**Table of maximum shift of a host atom and gap between filled and empty levels: point defects in crystals that contain yttrium**

For 10 point defects in crystals that contain yttrium we have calculated the maximum shift of a host atom and gap between filled and empty levels with PBEsol, and the runs were done in the unnamed plane-wave code. The results are tabulated below.

\begin{tabular}{lrrrr}
\hline
crystal & crystal structure & defect & max. shift of a host atom (Å) & gap between filled and empty levels (eV) \\
\hline
Y2SiGeO7 & Cm & Si vacancy, cell of 54 atoms & 0.6 & 0.260 \\
Y2Hf2O7 & C2/m & O vacancy (4-fold site), cell of 32 atoms & 0.2 & 1.943 \\
Y6ScGaN8 & C2/m & Sc-on-Y antisite (site 1 of 3), cell of 32 atoms & 0.3 & 0.305 \\
La2LuYO6 & Pm & La vacancy (site 1 of 2), cell of 29 atoms & 0.8 & 0.033 \\
YGaO3 & R32 & Ga vacancy, cell of 39 atoms & 1.2 & 0.000 \\
YPtBi & half-Heusler & Bi interstitial, cell of 25 atoms & 0.2 & 0.000 \\
Y2GaInN4 & R-3m & Y interstitial, cell of 33 atoms & 4.6 & 0.000 \\
Cs2YAgBr6 & Fm-3m & Cs interstitial, cell of 31 atoms & 0.7 & 0.000 \\
YTaSi2O8 & I-4m2 & O vacancy (site 1 of 2), cell of 35 atoms & 0.2 & 1.843 \\
Y2Sc4O9 & R3 & Sc-on-Y antisite (7-fold site), cell of 60 atoms & 0.1 & 3.645 \\
\hline
\end{tabular}

The largest maximum shift of a host atom in the table belongs to the Y interstitial in Y2GaInN4 (4.6 Å), and the smallest to the Sc-on-Y antisite in Y2Sc4O9 (0.1 Å). By and large, the gap between filled and empty levels falls as the maximum shift of a host atom rises. Crystals whose maximum shift of a host atom is larger tend to have a gap between filled and empty levels that is smaller. It does not hold for the Si vacancy in Y2SiGeO7 against the Bi interstitial in YPtBi: maximum shift of a host atom 0.6 Å against 0.2 Å, but gap between filled and empty levels 0.260 eV against 0.000 eV, so the gap between filled and empty levels of the Si vacancy in Y2SiGeO7 is larger. Mean maximum shift of a host atom: 2.0 Å for the 3 crystals that contain gallium, 0.4 Å for all the others.